Calculations with revTPSS in VASP give the effective electron mass and band gap listed below for 11 crystals that contain oxygen. The crystal structures had been relaxed with r2SCAN before these calculations.

| crystal | structure | electron mass (mₑ) | band gap (eV) |
|---|---|---|---|
| ZrSiO4 | P321 | 0.8 | 5.0 |
| ZrHf4GeO12 | I222 | 0.6 | 4.9 |
| ZrHfO4 | P-4m2 | 0.8 | 4.4 |
| ZrHfO4 | Pmmn | 0.9 | 4.4 |
| SrCaHfTiO6 | F-43m | 0.6 | 2.6 |
| Na3SbO4 | I-43m | 0.4 | 2.4 |
| ZrTiO4 | Pmmn | 0.9 | 2.4 |
| KLaSn2O6 | P4/mmm | 0.2 | 1.7 |
| Zr2InAgO6 | I-42m | 0.3 | 1.0 |
| Hg2SiH2O5 | Imm2 | 0.3 | 1.0 |
| Ba2TiPbO6 | Pmm2 | 0.3 | 0.4 |

Among these crystals, the band gap of ZrSiO4 is the largest, at 5.0 eV. That of Ba2TiPbO6 is the smallest, at 0.4 eV. In most cases, the crystals with a larger effective electron mass are also those with a larger band gap. The tendency does not hold for every pair. For ZrTiO4, the effective electron mass is larger than for ZrHf4GeO12 (0.9 mₑ and 0.6 mₑ), but the band gap is smaller (2.4 eV and 4.9 eV). For the 4 crystals that contain hafnium, the band gap averages 4.1 eV. The other crystals average 2.0 eV.

It should be borne in mind that such calculations do not establish whether every one of these crystals can be made. Some are known only on paper.